Maximum shift of a host atom and outward shift of the neighbours of indium vacancies in crystals that contain antimony

This table gives 10 indium vacancies in crystals that contain antimony and their maximum shift of a host atom and outward shift of the neighbours. All values come from PBE calculations run in the unnamed plane-wave code.

<table>
<tr><th>crystal</th><th>crystal structure</th><th>defect</th><th>max. shift of a host atom (Å)</th><th>mean outward shift of neighbours (Å)</th></tr>
<tr><td>In4SbP3</td><td>P3m1</td><td>In vacancy (site 3 of 4), cell of 31 atoms</td><td>0.175</td><td>-0.13</td></tr>
<tr><td>In4SbAs2P</td><td>Amm2</td><td>In vacancy (next to 2 As and 2 P), cell of 31 atoms</td><td>0.265</td><td>-0.17</td></tr>
<tr><td>In4SbAsP2</td><td>Amm2</td><td>In vacancy (next to 2 As and 2 P), cell of 31 atoms</td><td>0.320</td><td>-0.23</td></tr>
<tr><td>In6SbAs5</td><td>Pm</td><td>In vacancy (site 5 of 6), cell of 23 atoms</td><td>0.303</td><td>-0.23</td></tr>
<tr><td>Al2InSb3</td><td>Cm</td><td>In vacancy (site 2 of 2), cell of 23 atoms</td><td>0.357</td><td>-0.28</td></tr>
<tr><td>Ga4In3Sb4As3</td><td>R3m</td><td>In vacancy (next to 4 As), cell of 41 atoms</td><td>0.414</td><td>-0.30</td></tr>
<tr><td>InSb</td><td>wurtzite</td><td>In vacancy, cell of 35 atoms</td><td>0.456</td><td>-0.35</td></tr>
<tr><td>Al3In2Sb5</td><td>R3m</td><td>In vacancy (site 1 of 2), cell of 29 atoms</td><td>0.531</td><td>-0.44</td></tr>
<tr><td>Ga3In2Sb5</td><td>R3m</td><td>In vacancy (site 1 of 2), cell of 29 atoms</td><td>0.542</td><td>-0.47</td></tr>
<tr><td>GaInSbP</td><td>R3m</td><td>In vacancy, cell of 27 atoms</td><td>0.608</td><td>-0.48</td></tr>
</table>

The maximum shift of a host atom of the In vacancy in GaInSbP is 0.608 Å. This is the largest value in the table. The maximum shift of a host atom of the In vacancy in In4SbP3 is the smallest, at 0.175 Å. Crystals with a larger maximum shift of a host atom mostly have a smaller outward shift of the neighbours.